Calculated values of the transverse speed of sound, elastic constant C11 and elastic constant C44 are reported here for 17 crystals that contain tin. All calculations were carried out in MACE at the MACE-MPA-0 level.

| crystal | structure | transverse speed of sound (km/s) | C11 (GPa) | C44 (GPa) |
|---|---|---|---|---|
| SrLiSn | P6_3/mmc | 2.15 | 59.70 | 15.42 |
| Mg2Sn | antifluorite | 2.48 | 67.92 | 24.97 |
| Sn6SeS5 | P-3m1 | 1.99 | 81.41 | 33.25 |
| Ge3Sn2C | P3m1 | 2.00 | 88.59 | 21.30 |
| MnSnS3 | R3 | 2.31 | 99.00 | 14.64 |
| Si9Sn2C | P3 | 3.00 | 103.93 | 25.73 |
| Ca3SnO | Pm-3m | 3.48 | 105.73 | 53.42 |
| InNiSn | I4/mmm | 1.68 | 107.24 | 13.21 |
| Si9SnC2 | P3 | 3.34 | 119.18 | 28.57 |
| AgPd2Sn | P4/mmm | 1.83 | 144.59 | 38.85 |
| La2SnPbO6 | R-3 | 2.33 | 172.31 | 33.26 |
| MgGeSn2O6 | R3 | 2.72 | 209.21 | 41.60 |
| MgSnN2 | R3m | 3.41 | 219.78 | 46.55 |
| Ni3Sn | Cu3Au type | 2.93 | 246.23 | 102.63 |
| TiSnPb2O6 | P4/mmm | 3.09 | 274.21 | 80.19 |
| HfSiGeSnO8 | I-4m2 | 3.45 | 349.10 | 60.72 |
| Si4SnC5 | I-4m2 | 5.42 | 404.95 | 157.46 |

Crystals with a higher elastic constant C44 tend to have a higher transverse speed of sound as well. Against the trend, a higher elastic constant C44 is found for AgPd2Sn than for Mg2Sn (38.85 GPa and 24.97 GPa), whereas the transverse speed of sound of AgPd2Sn is lower: 1.83 km/s, compared with 2.48 km/s. MgGeSn2O6 and Si9SnC2 also depart from the tendency. Although a higher elastic constant C44 is obtained for MgGeSn2O6 (41.60 GPa, compared with 28.57 GPa for Si9SnC2), its transverse speed of sound of 2.72 km/s is lower than the 3.34 km/s found for Si9SnC2. The lowest transverse speed of sound was calculated for InNiSn and the highest for Si4SnC5, with values of 1.68 km/s and 5.42 km/s respectively.